**The volume per atom and bulk modulus of crystals that contain yttrium**

We look at 10 crystals that contain yttrium in this table. The columns hold the volume per atom and bulk modulus. Every value was calculated with VASP 6.6.1 using PBEsol.

```
crystal     structure  volume per atom (Å³)  bulk modulus (GPa)
Y3Mg2Zn         P-3m1                  24.8                49.0
YCu         CsCl type                  20.1                77.6
YMg2SbC        P4/mmm                  19.2                81.8
YInAu2        Heusler                  20.4               106.6
Lu3YPt4Sb4      P-43m                  22.6               113.5
YInN2          P4/mmm                  13.6               166.4
YGaO3        P6_3/mmc                  12.3               174.5
YSc2InN4        I-4m2                  12.4               190.6
YAlInN3          P3m1                  11.7               190.9
YZr3B8         P6/mmm                  10.5               229.5
```

The volume per atom and the bulk modulus tend to move in opposite directions in this table. A crystal with a larger volume per atom will most often have a lower bulk modulus. A few may break the pattern. The trend does not hold for every pair. Compare Lu3YPt4Sb4 with YCu. The volume per atom of Lu3YPt4Sb4 is 22.6 Å³, that of YCu is 20.1 Å³. But the bulk modulus of Lu3YPt4Sb4 is higher, at 113.5 GPa against 77.6 GPa. The mean volume per atom is 12.6 Å³ for the 3 crystals that contain nitrogen. It is 18.6 Å³ for the others in the table. In this set, Y3Mg2Zn has the largest volume per atom: 24.8 Å³. YZr3B8 lies at the other end, with 10.5 Å³. Calculations of this kind do not tell us whether all of these crystals can be made. Some exist only on paper.